### Computed band gap, mean nearest-neighbour distance, density of states near the Fermi level and surface energy for films with (110) faces

Table 1 lists the band gap, mean nearest-neighbour distance, density of states near the Fermi level and surface energy of 9 films with (110) faces. I calculated all values with r2SCAN in VASP.

| crystal | crystal structure | film | band gap (eV) | mean nearest-neighbour distance (Å) | DOS within 0.2 eV of the Fermi level (states/eV per atom) | surface energy (J/m²) |
|---|---|---|---|---|---|---|
| Cs2WCl6(110) | Fm-3m | 7.2 Å | 0.0 | 2.6348 | 1.60 | 0.13 |
| MgIr2Si(110) | Heusler | 6.3 Å | 0.0 | 2.5319 | 0.52 | 1.56 |
| Ra(110) | bcc | 10.7 Å | 0.0 | 4.4956 | 0.96 | 0.27 |
| TiTaRu2(110) | P4/mmm | 4.3 Å | 0.0 | 2.5597 | 0.76 | 2.36 |
| YAg(110) | CsCl type | 10.1 Å | 0.0 | 3.0108 | 0.83 | 1.08 |
| CaHg(110) | CsCl type | 13.1 Å | 0.0 | 3.2112 | 0.55 | 0.64 |
| NiPtSi2(110) | P4mm | 6.9 Å | 0.0 | 2.3499 | 0.24 | 0.83 |
| Th(110) | fcc | 8.8 Å | 0.0 | 3.4284 | 1.40 | 1.31 |
| TaC(110) | zinc blende | 13.6 Å | 0.0 | 2.0537 | 0.32 | 2.38 |

On the whole, the mean nearest-neighbour distance rises with the density of states near the Fermi level: where the density of states near the Fermi level is higher, the mean nearest-neighbour distance is mostly larger too. I find a departure from this tendency in Cs2WCl6(110) and Ra(110). The density of states near the Fermi level is 1.60 states/eV per atom for Cs2WCl6(110) and 0.96 states/eV per atom for Ra(110), so it is higher for Cs2WCl6(110), yet the mean nearest-neighbour distance of Cs2WCl6(110), 2.6348 Å, is smaller than the 4.4956 Å of Ra(110). The mean nearest-neighbour distance ranges from 2.0537 Å for TaC(110) to 4.4956 Å for Ra(110).